**Computed values for crystals of space group I-4: volume per atom, maximum zone-centre phonon frequency without LO shift and minimum optical phonon frequency**

With MACE-MPA-0 in MACE, the volume per atom, maximum zone-centre phonon frequency without LO shift and minimum optical phonon frequency were calculated for 14 crystals of space group I-4. The results are listed in the table. The mean atomic mass was not calculated here. It is given by the chemical formula alone.

```
crystal     volume per atom (Å³)  max. phonon at Γ, no LO shift (cm⁻¹)  mean atomic mass (u)  min. optical phonon at Γ (cm⁻¹)
ZnCdSn2Sb4                  34.1                                 171.8                 112.8                               33
HfZnCu2Se4                  23.7                                 223.1                  85.9                               44
CaCu2GeSe4                  25.1                                 224.2                  69.5                               46
HfSi4GeP8                   19.2                                 437.7                  43.7                              -63
Be2GeSnAs4                  21.5                                 509.7                  63.6                               86
YTlGe2N4                    14.7                                 691.7                  61.8                               77
SrCaHfIrO6                  12.9                                 751.8                  59.4                              -94
TaNbAl2O8                   10.0                                 766.4                  38.0                              155
SrCaNbGaO6                  12.4                                 771.5                  38.6                              -98
Zn2InPN4                    11.9                                 782.6                  41.6                              139
Mg4SiSnO8                   12.9                                 818.3                  26.6                              104
TiSi5N8                     10.3                                 826.6                  21.5                              131
MgSi2GeN4                   11.7                                 862.5                  26.1                               69
Y2WSiO8                     12.1                                 874.5                  43.1                              -32
```

At the top of the range in volume per atom stands ZnCdSn2Sb4, with 34.1 Å³. At the bottom stands TaNbAl2O8, with 10.0 Å³. When the crystals are compared, a larger volume per atom is usually matched by a higher mean atomic mass. Against this tendency, the mean atomic mass of Mg4SiSnO8 (26.6 u) is lower than that of Zn2InPN4 (41.6 u), although Mg4SiSnO8 has a larger volume per atom (12.9 Å³ against 11.9 Å³). A mean volume per atom of 23.2 Å³ is obtained for the 3 crystals that contain zinc. The remaining crystals give 14.8 Å³.

By convention, an imaginary phonon frequency is written here as a negative number. Any structure with such a frequency is taken to be unstable in this form.